Table of elastic constant C12 and elastic constant C33 for crystals that contain sulfur

For 12 crystals that contain sulfur, I calculated the elastic constant C12 and elastic constant C33 with PET-OMat-S in UPET, and the results are in the table below. Keep in mind that the mean atomic mass comes from the formula, not from the calculations.

| crystal | structure | C12 (GPa) | mean atomic mass (u) | C33 (GPa) |
|---|---|---|---|---|
| Al2CS | P3m1 | 65 | 24.5 | 152.03 |
| Y2MgTiS6 | P-6m2 | 64 | 44.2 | 71.59 |
| Mg2Zn2SeS3 | P3m1 | 45 | 44.3 | 102.55 |
| ZrTiS2 | P4mm | 111 | 50.8 | 100.29 |
| Mg3Cd3TeS5 | P3m1 | 40 | 58.2 | 81.67 |
| CdCu2S2 | I4/mmm | 34 | 60.7 | 92.44 |
| MgCd5SeS5 | P31m | 43 | 68.8 | 83.99 |
| Ba2MnHgS4 | P4/mmm | 19 | 82.3 | 52.09 |
| ZnPbS2 | P-4m2 | 28 | 84.2 | 75.46 |
| Hf3P2S3 | P-62m | 111 | 86.7 | 152.16 |
| Sn2SeS | R-3m | 29 | 87.1 | 64.26 |
| GePb3S4 | P4/mmm | 57 | 102.8 | 127.56 |

Broadly speaking, a crystal with a higher elastic constant C33 also has a higher elastic constant C12, but the pattern is not strict. Compare CdCu2S2 with Y2MgTiS6. The elastic constant C33 of CdCu2S2 is higher (92.44 GPa against 71.59 GPa), and still its elastic constant C12 of 34 GPa is lower than that of Y2MgTiS6, which is 64 GPa. Although Al2CS and Hf3P2S3 are nearly matched in elastic constant C33 (152.03 GPa and 152.16 GPa), their elastic constant C12 is quite different, 65 GPa for Al2CS and 111 GPa for Hf3P2S3.